The mean nearest-neighbour distance and work function of 11 films that contain niobium fill the table below. None of these numbers is measured. Quantum ESPRESSO 7.5 computes them all with PBEsol.

```
crystal        crystal structure                    film  mean nearest-neighbour distance (Å)  work function (eV)
NbSb2(010)                  C2/m                   3.6 Å                                2.653                 4.6
NbSiC2(11-20)                R3m                   8.0 Å                                1.902                 4.0
NbW2Mo2(010)                Fmm2                   9.0 Å                                2.680                 4.7
Nb4C3(11-20)                 R3m                   6.2 Å                                2.071                 3.8
Nb2Mo3(110)               I4/mmm                   4.5 Å                                2.554                 4.4
HfNb2CN2(001)               Immm                   9.4 Å                                2.141                 3.3
Nb3Hg2(001)                    –  8 Å, Hg at the surface                                2.859                 4.7
NbVN2(11-20)                P3m1                   9.2 Å                                1.882                 3.9
Hf2NbN3(001)                Immm                   9.5 Å                                2.168                 3.7
Nb2WMo(010)                 Cmmm                   9.1 Å                                2.708                 4.6
NbVC(11-20)                 P3m1                   6.0 Å                                2.003                 3.5
```

Nb3Hg2(001) has the largest mean nearest-neighbour distance in the table, 2.859 Å, while NbVN2(11-20) has the smallest, 1.882 Å. Crystals with a larger work function mostly have a larger mean nearest-neighbour distance as well. With a work function of 3.9 eV, NbVN2(11-20) outranks HfNb2CN2(001) at 3.3 eV. Its mean nearest-neighbour distance, however, comes out smaller: 1.882 Å for NbVN2(11-20) against 2.141 Å for HfNb2CN2(001).